# Table of transverse speed of sound, formation energy and elastic constant C12 for crystals of space group Pa-3

The table covers 7 crystals of space group Pa-3. Each row gives the transverse speed of sound, formation energy and elastic constant C12 as calculated with PET-OMat-S in UPET 0.3.1.

```
crystal  transverse speed of sound (km/s)  formation energy (eV/atom)  C12 (GPa)
NiP2                                4.224                       -0.40      59.45
PdP2                                3.671                       -0.42      64.48
PtP2                                3.651                       -0.70      58.41
RuTe2                               2.927                       -0.32      50.17
PtAs2                               2.750                       -0.52      70.97
GaAs                                2.570                       -0.20      31.46
PdTe2                               1.532                       -0.31      50.38
```

GaAs has the highest formation energy in the table at -0.20 eV/atom, and PtP2 the lowest formation energy at -0.70 eV/atom. There is a tendency for the elastic constant C12 to be lower where the formation energy is higher. An exception to this is PdP2 compared with PtP2. Its formation energy is higher (-0.42 eV/atom against -0.70 eV/atom), and still its elastic constant C12 (64.48 GPa) is higher than that of PtP2 (58.41 GPa). Of these crystals, 3 contain phosphorus. Their mean formation energy is -0.51 eV/atom, while the others have a mean of -0.34 eV/atom.